**Results for crystals of space group Pmmm: effective hole mass and volume per atom**

For 10 crystals of space group Pmmm, the effective hole mass and volume per atom were calculated with PBE using VASP 6.6.1, and the results are gathered in the following table.

| crystal | hole mass (mₑ) | volume per atom (Å³) |
|---|---|---|
| Tl2SnPbICl5 | 0.14 | 38.470 |
| Cs2Pb2I3Br3 | 0.16 | 48.066 |
| Cs2Pb2I3Cl3 | 0.17 | 45.309 |
| YScAlN3 | 0.41 | 11.788 |
| BaSrHfTiO6 | 1.24 | 13.588 |
| Si2SnCO8 | 1.63 | 8.663 |
| Hf4Ti2SiGeO16 | 1.88 | 11.229 |
| Sc2TaNbO8 | 2.21 | 12.163 |
| HfTiO4 | 2.34 | 11.743 |
| Hf2SiSnO8 | 2.39 | 11.624 |

- Of all the crystals listed, Cs2Pb2I3Br3 shows the largest volume per atom (48.066 Å³), while the smallest volume per atom belongs to Si2SnCO8 (8.663 Å³).
- On the whole, crystals with a larger effective hole mass tend to have a smaller volume per atom, although the tendency is not without exceptions.
- The comparison between HfTiO4 and Si2SnCO8 does not fit this picture. The effective hole mass of HfTiO4 is 2.34 mₑ, larger than the 1.63 mₑ of Si2SnCO8, but the volume per atom of HfTiO4 is larger, at 11.743 Å³ compared with 8.663 Å³.
- The mean volume per atom is 43.948 Å³ among the 3 crystals that contain lead and 11.543 Å³ among those that do not.